We calculated the Fermi velocity, density of states near the Fermi level and mean nearest-neighbour distance of 17 crystals that contain rhodium with PBE, using SIESTA 5.4.2. The results are given in the table. The column for mean atomic mass is derived from the formula alone.

```
crystal,structure,mean Fermi velocity (×10⁵ m/s),DOS within 0.2 eV of the Fermi level (states/eV per atom),mean atomic mass (u),mean nearest-neighbour distance (Å)
Rh2P,antifluorite,8.34,0.33,78.9,2.41
Al3Rh,P4/mmm,7.20,0.39,46.0,2.67
RhMo,R-3m,5.80,0.94,99.4,2.76
NbRh3,Cu3Au type,5.03,0.61,100.4,2.76
Al2CuRh,P4mm,4.87,0.43,55.1,2.54
RhGe,wurtzite,4.67,0.58,87.8,2.39
Al2RhIr,Heusler,4.42,0.33,87.3,2.61
PtRh,R-3m,4.07,1.80,149.0,2.75
TiRh3,Cu3Au type,3.98,0.93,89.1,2.72
TaCoRhRu,Pmmm,3.64,0.97,111.0,2.69
MnRh,CsCl type,3.63,0.84,78.9,2.63
TiRh,CsCl type,3.42,1.42,75.4,2.70
RhGe,CsCl type,3.29,1.22,87.8,2.68
CoPt2Rh,C2/m,3.04,1.34,138.0,2.70
CoPd2Rh,C2/m,2.94,1.26,93.7,2.69
TaCo2Rh,P4/mmm,2.88,0.91,100.4,2.63
CoAu2Rh,C2/m,2.71,1.29,138.9,2.76
```

There is a tendency for the density of states near the Fermi level to increase with the mean nearest-neighbour distance. NbRh3 and CoPd2Rh go against this tendency. The mean nearest-neighbour distance of NbRh3 is larger (2.76 Å against 2.69 Å), yet its density of states near the Fermi level is lower (0.61 states/eV per atom against 1.26 states/eV per atom). RhMo and TiRh likewise depart from the trend. Of the two, RhMo has the larger mean nearest-neighbour distance (2.76 Å and 2.70 Å). The density of states near the Fermi level of RhMo (0.94 states/eV per atom) is nonetheless lower than that of TiRh (1.42 states/eV per atom). NbRh3 and PtRh are close in mean nearest-neighbour distance (2.76 Å, 2.75 Å) but not in density of states near the Fermi level (0.61 states/eV per atom, 1.80 states/eV per atom).